**Crystals that contain strontium: minimum direct gaps**

Calculations with LDA in GPAW gave the minimum direct gaps shown here. The table contains 12 crystals that contain strontium. A prior relaxation with PBE provided the structures for these calculations. The mean atomic mass follows directly from the formula of each crystal.

| crystal | structure | mean atomic mass (u) | minimum direct gap (eV) |
|---|---|---|---|
| SrHfAl2O6 | R32 | 42 | 3.573 |
| SrCuBiS3 | Cmcm | 76 | 1.440 |
| Sr2ZrTiO6 | I4/m | 41 | 2.575 |
| BaSr7Zn4S12 | Pm | 58 | 2.189 |
| SrMoO4 | I4_1/a | 41 | 3.582 |
| SrCaTi2O6 | I4mm | 32 | 1.963 |
| SrHf2SnO6 | P4/mmm | 66 | 2.900 |
| BaSrTi2O6 | P4/mmm | 42 | 1.774 |
| SrCu2O2 | I4_1/amd | 49 | 1.746 |
| Na3SrYSe4 | P-43m | 62 | 2.299 |
| SrMgCl4 | R-3m | 42 | 3.947 |
| CsSrBr3 | Pnma | 92 | 4.155 |

CsSrBr3 has the largest minimum direct gap, with 4.155 eV. SrCuBiS3 has the smallest, with 1.440 eV. No clear link between the minimum direct gap and the mean atomic mass appears in these data.